Calculations with PET-MAD-S 1.6 in UPET give the distance to the site's neighbours and change in volume per atom of the 6 point defects in crystals that contain potassium shown in the table.

| crystal | crystal structure | defect | mean distance to neighbours (Å) | change in volume (%) |
|---|---|---|---|---|
| KLaSiS4 | P2_1/m | Ba-doped, cell of 28 atoms | 3.156 | 2.49 |
| RbK2Cl3 | Immm | 25% Ba | 3.123 | 2.60 |
| K2Mg5Sn3 | I4/mmm | 20% Au | 3.172 | -2.29 |
| KCuF3 | cubic perovskite | 25% Au | 2.201 | 8.64 |
| KNbO3 | P4mm | 25% W, +2.25% biaxial strain in the (001) plane | 1.950 | -2.44 |
| K3BaSe2Cl | P4/mmm | I-doped, cell of 28 atoms | 3.432 | 2.10 |

Within this set, the distance to the site's neighbours does not follow the change in volume per atom in any clear way. Reading down the distance to the site's neighbours column, the largest value is that of I-doped K3BaSe2Cl, 3.432 Å, and the smallest value is that of KNbO3 with 25% W, 1.950 Å.